### Mean nearest-neighbour distance, density and formation energy for crystals that contain chromium

This table holds calculated mean nearest-neighbour distance, density and formation energy for 9 crystals that contain chromium. The method was PBEsol, and the program was VASP 6.6.1. Mean atomic mass comes from the formula, not from the calculations.

| crystal | structure | mean atomic mass (u) | mean nearest-neighbour distance (Å) | density (g/cm³) | formation energy (eV/atom) |
|---|---|---|---|---|---|
| MnCrB8 | P2/m | 19.3 | 1.779 | 4.48 | -0.34 |
| Cr2MoB12 | Immm | 22.0 | 1.823 | 4.75 | -0.28 |
| CrAlB3 | Cm | 22.3 | 1.942 | 4.14 | -0.12 |
| TiCrAlC | P-6m2 | 34.7 | 2.187 | 4.74 | -0.47 |
| NbCrN2 | Pmm2 | 43.2 | 2.098 | 7.73 | -0.96 |
| CrMo2N3 | Cmc2_1 | 47.7 | 2.075 | 8.59 | -0.63 |
| PrCrO3 | cubic perovskite | 48.2 | 2.056 | 7.31 | -2.74 |
| TaCrCN | P3m1 | 64.7 | 2.089 | 11.21 | -0.47 |
| CrPtO2 | R-3m | 69.8 | 1.968 | 10.54 | -1.36 |

A higher formation energy usually goes with a lower mean atomic mass in this table. Compare TaCrCN and NbCrN2. TaCrCN has the higher formation energy, -0.47 eV/atom against -0.96 eV/atom. Its mean atomic mass, 64.7 u, is still higher than the 43.2 u of NbCrN2.